Distance to the site's neighbours, change in volume per atom and density of states near the Fermi level for point defects in crystals that contain titanium

I ran PBE calculations in Quantum ESPRESSO for 10 point defects in crystals that contain titanium, and the table gives the resulting distance to the site's neighbours, change in volume per atom and density of states near the Fermi level.

| crystal | crystal structure | defect | mean distance to neighbours (Å) | change in volume (%) | DOS within 0.4 eV of the Fermi level (states/eV per atom) |
|---|---|---|---|---|---|
| Ti4C3N | R-3m | O-doped, cell of 32 atoms | 2.220 | 0.3 | 0.24 |
| TiMo3N4 | P-3m1 | 25% B, +2% biaxial strain in the (0001) plane | 2.233 | 1.9 | 0.48 |
| ZrHfTiN3 | I4mm | 16.7% O | 2.296 | 0.3 | 0.38 |
| TiMoN2 | P-6m2 | 25% C, +0.8% biaxial strain in the (0001) plane | 2.170 | 0.3 | 0.46 |
| Ti3WC4 | R-3m | 25% B | 2.245 | 2.8 | 0.37 |
| Ti3Al2W3C4 | P-3m1 | 25% Fe | 2.838 | -1.2 | 0.41 |
| Ti2N | I4_1/amd | H-doped, cell of 30 atoms | 2.097 | -0.6 | 0.60 |
| TiGaCu6 | P4/mmm | Li-doped, cell of 32 atoms | 2.605 | -0.6 | 0.67 |
| Hf2TiC3 | P-3m1 | Mn-doped, cell of 24 atoms | 2.199 | -1.0 | 0.17 |
| TiNb3Al2C2 | P3m1 | B-doped, cell of 32 atoms | 2.194 | 0.7 | 0.36 |

- I see no clear relation between the distance to the site's neighbours and the density of states near the Fermi level in this table.
- With distances to the site's neighbours of 2.220 Å and 2.233 Å, O-doped Ti4C3N and TiMo3N4 with 25% B hardly differ in this respect, whereas their densities of states near the Fermi level of 0.24 states/eV per atom and 0.48 states/eV per atom do.
- The highest density of states near the Fermi level in the table belongs to Li-doped TiGaCu6 (0.67 states/eV per atom), and the lowest to Mn-doped Hf2TiC3 (0.17 states/eV per atom).